**Computed mean nearest-neighbour distance and density for selected crystals of space group P3m1 that contain tellurium**

For this exercise, the mean nearest-neighbour distance and density of 9 crystals of space group P3m1 that contain tellurium were calculated with AM05, using VASP, and collected in the table below. Unlike the other columns, the mean atomic mass was not calculated but taken from the chemical formula.

| crystal | mean atomic mass (u) | mean nearest-neighbour distance (Å) | density (g/cm³) |
|---|---|---|---|
| Zn6TeSeS4 | 61 | 2.358 | 4.726 |
| Cd6TeSeS4 | 84 | 2.565 | 5.157 |
| AlCuTe2 | 86 | 2.559 | 5.263 |
| CoPd3Te2S2 | 87 | 2.538 | 8.287 |
| Cd4TeSeS2 | 90 | 2.598 | 5.298 |
| Sn3TeSeS | 99 | 2.952 | 6.100 |
| CdSn2Te2Se | 114 | 3.007 | 6.705 |
| HgSn2Te2Se | 129 | 3.011 | 7.572 |
| Sn2PbTe2Se | 130 | 3.082 | 7.107 |

When the crystals were compared by mean nearest-neighbour distance and by mean atomic mass, a larger mean nearest-neighbour distance was mostly matched by a higher mean atomic mass. For Cd6TeSeS4 compared with CoPd3Te2S2, the tendency was reversed. The mean nearest-neighbour distance was 2.565 Å against 2.538 Å, while the mean atomic mass was 84 u against 87 u, so Cd6TeSeS4 had the larger mean nearest-neighbour distance and still the lower mean atomic mass.